Computed density of states near the Fermi level and Fermi velocity for crystals that contain oxygen

Below are the density of states near the Fermi level and Fermi velocity of 6 crystals that contain oxygen, obtained from optB86b-vdW calculations in VASP.

| crystal | DOS within 0.2 eV of the Fermi level (states/eV per atom) | mean Fermi velocity (×10⁵ m/s) |
|---|---|---|
| CdCuO2 (R3m) | 0.8 | 1.93 |
| TcO2 (fluorite) | 1.3 | 1.72 |
| ZnPtSeO (R3m) | 0.4 | 5.35 |
| CoO (rock salt) | 2.1 | 1.30 |
| CdO (rock salt) | 0.3 | 2.19 |
| CuPtSeO (R3m) | 0.7 | 3.77 |

At the top of the density of states near the Fermi level scale stands CoO with 2.1 states/eV per atom, at the bottom CdO with 0.3 states/eV per atom. The density of states near the Fermi level broadly decreases as the Fermi velocity increases across the table. The trend does not hold for ZnPtSeO relative to CdO. The Fermi velocity is higher for ZnPtSeO (5.35 ×10⁵ m/s) than for CdO (2.19 ×10⁵ m/s), while the density of states near the Fermi level is higher for ZnPtSeO (0.4 states/eV per atom) than for CdO (0.3 states/eV per atom).